### Crystals that contain molybdenum: Debye temperature and bulk modulus

Below are the Debye temperature and bulk modulus of 7 crystals that contain molybdenum. Each value comes from a PET-OMat-S calculation carried out in UPET.

```
crystal           elastic Debye temperature (K)  bulk modulus (GPa)
TiMoSe2 (P-3m1)                             392                 131
W2Mo4Si3 (C2)                               279                 147
Ta2MoSi6 (Immm)                             555                 184
TiMoN (I4_1md)                              473                 203
MoSiC2 (P3m1)                               503                 209
NbCrMo2C2 (P3m1)                            537                 235
TiMo2N3 (P-6m2)                             730                 310
```

The Debye temperature ranges from 279 K for W2Mo4Si3 up to 730 K for TiMo2N3. The Debye temperature and the bulk modulus largely go together: a higher Debye temperature usually comes with a higher bulk modulus. Not every pair fits, however. Compared with MoSiC2, Ta2MoSi6 has the higher Debye temperature, 555 K against 503 K, and still its bulk modulus of 184 GPa is lower than the 209 GPa of MoSiC2.